# Values of density and Young's modulus for crystals that contain nitrogen

The density and Young's modulus shown here for 10 crystals that contain nitrogen come from PET-OMat-S calculations run in UPET.

| crystal | density (g/cm³) | Young's modulus (GPa) |
|---|---|---|
| Mn6FePtN2 (P4/mmm) | 8.775 | 140.6 |
| Nb4AlN5 (C2/m) | 7.381 | 315.7 |
| Ta3NbN4 (C2/c) | 13.303 | 455.8 |
| Hf2CrCN2 (P3m1) | 11.332 | 346.5 |
| ScAl3In2N6 (P31m) | 4.671 | 190.0 |
| HfVCN (R3m) | 10.052 | 366.9 |
| TiWCN (P3) | 9.808 | 345.8 |
| Ta2W4C3N3 (Cm) | 15.213 | 587.5 |
| Y3Sc4GaN8 (Pmmm) | 5.169 | 281.8 |
| NbCrN2 (R-3m) | 7.294 | 296.8 |

Crystals with a higher Young's modulus tend to have a higher density as well. Y3Sc4GaN8 doesn't follow this tendency: its Young's modulus is higher than that of Mn6FePtN2 (281.8 GPa against 140.6 GPa), yet its density is lower (5.169 g/cm³ against 8.775 g/cm³). The density ranges from 4.671 g/cm³ for ScAl3In2N6 up to 15.213 g/cm³ for Ta2W4C3N3.

Some of these crystals exist only on paper, and calculations of this kind can't say whether all of them can be made.